All values in the table are calculated. They cover the layer spacing, effective hole mass, effective electron mass and minimum direct gap of 6 sheets that contain phosphorus and come from PBE+D3(BJ) runs in GPAW.

```
crystal         form  layer spacing (Å)  hole mass (mₑ)  electron mass (mₑ)  minimum direct gap (eV)
Zn2PI       3 layers              7.109           0.180                0.18                      1.0
AgSbP2Se6   2 layers              6.622           0.863                0.16                      1.4
GeP         3 layers              5.999           0.289                0.37                      0.8
ZrPI        2 layers              6.323           0.372                0.57                      0.8
ZnPS3       3 layers              6.397           0.466                0.24                      2.4
Ta2BiPS4O4  2 layers              5.237           3.137                0.66                      2.0
```

The layer spacing generally runs against the effective electron mass: where one is larger, the other is usually smaller. Not every pair fits. Zn2PI has an effective electron mass of 0.18 mₑ and AgSbP2Se6 one of 0.16 mₑ, yet the layer spacing of Zn2PI (7.109 Å) is larger than that of AgSbP2Se6 (6.622 Å). The layer spacing ranges from 5.237 Å for Ta2BiPS4O4 to 7.109 Å for Zn2PI.